# Computed values of Debye temperature, elastic constant C44 and density of states near the Fermi level, crystals that contain vanadium

This table holds the calculated Debye temperature, elastic constant C44 and density of states near the Fermi level of 7 crystals that contain vanadium. The calculations were done in the unnamed plane-wave code at the r2SCAN level.

| crystal | structure | elastic Debye temperature (K) | C44 (GPa) | DOS within 0.2 eV of the Fermi level (states/eV per atom) |
|---|---|---|---|---|
| VMo3N4 | P-6m2 | 767.86 | 159.4 | 0.5 |
| V2WCN2 | P3m1 | 818.28 | 258.9 | 0.2 |
| VPt3 | Cu3Au type | 349.09 | 143.2 | 0.9 |
| ZrV3N4 | Pm-3m | 805.36 | 140.6 | 0.8 |
| V3Ni | Pm-3n | 551.67 | 85.2 | 1.4 |
| TaVC2 | P4/mmm | 713.36 | 193.4 | 0.5 |
| ZrV2C3 | I4/mmm | 821.54 | 169.0 | 0.6 |

Crystals with a higher density of states near the Fermi level mostly have a lower elastic constant C44. This does not hold for VPt3 and ZrV3N4. The density of states near the Fermi level of VPt3 is higher (0.9 states/eV per atom against 0.8 states/eV per atom), but its elastic constant C44 of 143.2 GPa is higher than the 140.6 GPa of ZrV3N4.

The density of states near the Fermi level is highest for V3Ni (1.4 states/eV per atom) and lowest for V2WCN2 (0.2 states/eV per atom). Splitting the table helps here: the 3 crystals that contain carbon have an average density of states near the Fermi level of 0.4 states/eV per atom, the other crystals one of 0.9 states/eV per atom.